This section records the minimum direct gap and electron affinity calculated for 9 films that contain oxygen. All values came from PBE+D4 calculations carried out in CP2K. The structures used here had previously been relaxed with PBE.

| crystal | crystal structure | film | minimum direct gap (eV) | electron affinity (eV) |
|---|---|---|---|---|
| TeO3(11-20) | R-3c | 7.6 Å | 0.294 | 8.3 |
| ZnCdO2(11-20) | P3m1 | 5.2 Å | 1.151 | 4.7 |
| ZnO(110) | zinc blende | 9.8 Å | 1.165 | 4.9 |
| NaAuO2(100) | C2/m | 6.0 Å | 1.431 | 4.6 |
| BiSbO4(010) | Cmmm | 14.9 Å | 1.440 | 5.0 |
| AlGaO3(001) | C2/m | 11.2 Å | 1.447 | 5.8 |
| LuInO3(100) | C2/m | 11.7 Å | 2.030 | 4.2 |
| MgO(001) | rock salt | 4.3 Å | 3.398 | 1.8 |
| Al2O3(10-11) | R-3c | 4.0 Å | 3.503 | 3.7 |

On the whole, where the electron affinity was larger, the minimum direct gap was smaller. Compared with ZnCdO2(11-20), AlGaO3(001) had a larger electron affinity, 5.8 eV against 4.7 eV, and yet a larger minimum direct gap, 1.447 eV against 1.151 eV, contrary to the tendency. No crystal in the table exceeded Al2O3(10-11) in minimum direct gap (3.503 eV), and none fell below TeO3(11-20) (0.294 eV).